## Table of density of states near the Fermi level and substitution energy for point defects in crystals that contain silicon

14 point defects in crystals that contain silicon were calculated with PBEsol in VASP 6.6.1. The table gives their density of states near the Fermi level and substitution energy.

```
crystal,crystal structure,defect,DOS within 0.4 eV of the Fermi level (states/eV per atom),substitution energy (eV)
W2MoSi6,Fmmm,"In-doped, cell of 27 atoms",0.204,2.41
W3Si5Ge,Fmm2,"In-doped, cell of 27 atoms",0.191,2.31
TiPtSi2,Pm,"Au-doped, cell of 32 atoms",0.588,1.33
TiNbSi4,Amm2,"Ta-doped, cell of 30 atoms",0.417,0.97
Ni2Pd2SiGe3,Pm,"As-doped, cell of 32 atoms",0.342,0.54
NiSi,Pnma,"Ge-doped, cell of 32 atoms",0.269,0.52
Ti3WSi4,Pmm2,"Sc-doped, cell of 32 atoms",0.577,0.50
CrWSi4,C2/m,"Mn-doped, cell of 36 atoms",0.202,0.20
Ni2MoSi3,R3m,"Ga-doped, cell of 24 atoms",0.475,0.11
HfTi3Si8,Amm2,"Ga-doped, cell of 36 atoms",0.266,0.09
Si4GeSn2C5,Pm,"In-doped, cell of 24 atoms",0.103,-0.10
ZrPt3Si4,Pm,"Nb-doped, −3% biaxial strain in the (001) plane, cell of 32 atoms",0.443,-0.15
Si4Ge3C,Amm2,"P-doped, cell of 32 atoms",0.141,-0.79
Y3Si2I,P-3m1,"P-doped, cell of 24 atoms",0.296,-2.23
```

The density of states near the Fermi level and the substitution energy do not follow each other in any clear way here. With densities of states near the Fermi level of 0.204 states/eV per atom and 0.202 states/eV per atom, In-doped W2MoSi6 and Mn-doped CrWSi4 are almost equal in density of states near the Fermi level, while their substitution energies of 2.41 eV and 0.20 eV differ clearly. Energies are given for neutral defects, with atoms exchanged with the pure elements.